### Crystals with the fluorite structure: calculated lattice parameter a, formation energy and density

Using Quantum ESPRESSO 7.5 at the WC level, we calculated the lattice parameter a, formation energy and density of 10 crystals with the fluorite structure. The results are tabulated below. Unlike the other columns, the mean atomic mass requires no calculation, as it is fixed by the formula.

<table>
<tr><th>crystal</th><th>mean atomic mass (u)</th><th>a (Å)</th><th>formation energy (eV/atom)</th><th>density (g/cm³)</th></tr>
<tr><td>AlMo2</td><td>72.96</td><td>5.91</td><td>0.897</td><td>7.04</td></tr>
<tr><td>CoMo2</td><td>83.61</td><td>5.68</td><td>0.655</td><td>9.10</td></tr>
<tr><td>WSi2</td><td>80.00</td><td>5.85</td><td>0.483</td><td>7.95</td></tr>
<tr><td>GaIn2</td><td>99.79</td><td>6.71</td><td>0.048</td><td>6.59</td></tr>
<tr><td>ZnGa2</td><td>68.28</td><td>5.98</td><td>0.023</td><td>6.38</td></tr>
<tr><td>RuSi2</td><td>52.41</td><td>5.64</td><td>-0.285</td><td>5.81</td></tr>
<tr><td>NiSi2</td><td>38.29</td><td>5.40</td><td>-0.417</td><td>4.84</td></tr>
<tr><td>CoSi2</td><td>38.37</td><td>5.32</td><td>-0.541</td><td>5.07</td></tr>
<tr><td>SrH2</td><td>29.88</td><td>5.77</td><td>-0.554</td><td>3.10</td></tr>
<tr><td>SiO2</td><td>20.03</td><td>4.55</td><td>-1.701</td><td>4.23</td></tr>
</table>

The highest density in the table belongs to CoMo2, at 9.10 g/cm³, and the lowest to SrH2, at 3.10 g/cm³. As a rule, though not in every case, the formation energy is higher where the density is higher. The tendency does not hold for CoMo2 and AlMo2. The density is 9.10 g/cm³ for CoMo2 and 7.04 g/cm³ for AlMo2, while the formation energy is 0.655 eV/atom and 0.897 eV/atom respectively, so the formation energy of CoMo2 is lower.